Calculations with WC, carried out in SIESTA, provided the effective hole mass, minimum direct gap, mean nearest-neighbour distance and formation energy of the 16 crystals that contain indium given in the table.

```json
[
  {"crystal": "In5AsP4 (I-4m2)", "hole mass (mₑ)": 0.084, "minimum direct gap (eV)": 0.41, "mean nearest-neighbour distance (Å)": 2.5710, "formation energy (eV/atom)": -0.1906},
  {"crystal": "In6AsP5 (C222)", "hole mass (mₑ)": 0.077, "minimum direct gap (eV)": 0.37, "mean nearest-neighbour distance (Å)": 2.5703, "formation energy (eV/atom)": -0.2001},
  {"crystal": "ScIn5N6 (P31m)", "hole mass (mₑ)": 0.373, "minimum direct gap (eV)": 0.71, "mean nearest-neighbour distance (Å)": 2.1393, "formation energy (eV/atom)": -0.4410},
  {"crystal": "ScGa2InSe6 (R3)", "hole mass (mₑ)": 0.678, "minimum direct gap (eV)": 0.53, "mean nearest-neighbour distance (Å)": 2.5954, "formation energy (eV/atom)": -0.7651},
  {"crystal": "InTl2I3 (Cmmm)", "hole mass (mₑ)": 0.340, "minimum direct gap (eV)": 1.32, "mean nearest-neighbour distance (Å)": 3.5810, "formation energy (eV/atom)": -0.7949},
  {"crystal": "YInN2 (R3m)", "hole mass (mₑ)": 1.587, "minimum direct gap (eV)": 0.88, "mean nearest-neighbour distance (Å)": 2.2018, "formation energy (eV/atom)": -0.9382},
  {"crystal": "InTl2Br3 (Cmmm)", "hole mass (mₑ)": 0.308, "minimum direct gap (eV)": 1.19, "mean nearest-neighbour distance (Å)": 3.3812, "formation energy (eV/atom)": -0.9466},
  {"crystal": "KInS2 (I4/mcm)", "hole mass (mₑ)": 0.971, "minimum direct gap (eV)": 2.16, "mean nearest-neighbour distance (Å)": 2.7165, "formation energy (eV/atom)": -1.0154},
  {"crystal": "RbInS2 (I4/mcm)", "hole mass (mₑ)": 0.726, "minimum direct gap (eV)": 2.13, "mean nearest-neighbour distance (Å)": 2.7400, "formation energy (eV/atom)": -1.0217},
  {"crystal": "InTl2Cl3 (Cmmm)", "hole mass (mₑ)": 0.361, "minimum direct gap (eV)": 1.37, "mean nearest-neighbour distance (Å)": 3.2480, "formation energy (eV/atom)": -1.0317},
  {"crystal": "CsInS2 (I4/mcm)", "hole mass (mₑ)": 0.683, "minimum direct gap (eV)": 2.10, "mean nearest-neighbour distance (Å)": 2.7616, "formation energy (eV/atom)": -1.0510},
  {"crystal": "Sc2AlInN4 (P3m1)", "hole mass (mₑ)": 0.647, "minimum direct gap (eV)": 1.78, "mean nearest-neighbour distance (Å)": 2.0309, "formation energy (eV/atom)": -1.4187},
  {"crystal": "Sc5In2N7 (R-3m)", "hole mass (mₑ)": 0.403, "minimum direct gap (eV)": 1.47, "mean nearest-neighbour distance (Å)": 2.2512, "formation energy (eV/atom)": -1.6502},
  {"crystal": "In2SiGeO7 (Cm)", "hole mass (mₑ)": 2.056, "minimum direct gap (eV)": 2.41, "mean nearest-neighbour distance (Å)": 1.7745, "formation energy (eV/atom)": -2.0469},
  {"crystal": "AlInO3 (R-3)", "hole mass (mₑ)": 1.871, "minimum direct gap (eV)": 2.57, "mean nearest-neighbour distance (Å)": 1.9525, "formation energy (eV/atom)": -2.4272},
  {"crystal": "Sc2AlInO6 (R3)", "hole mass (mₑ)": 1.605, "minimum direct gap (eV)": 3.66, "mean nearest-neighbour distance (Å)": 1.9860, "formation energy (eV/atom)": -2.9903}
]
```

The minimum direct gaps and effective hole masses in the table are broadly correlated: crystals with a larger minimum direct gap mostly show a larger effective hole mass. This trend is not followed by Sc2AlInN4 and YInN2. For Sc2AlInN4, the minimum direct gap is 1.78 eV and the effective hole mass is 0.647 mₑ, while for YInN2 they are 0.88 eV and 1.587 mₑ. Thus the minimum direct gap of Sc2AlInN4 is larger, but its effective hole mass is smaller. The effective hole mass varies non-monotonically down the group in the series InTl2Cl3 0.361 mₑ, InTl2Br3 0.308 mₑ, InTl2I3 0.340 mₑ.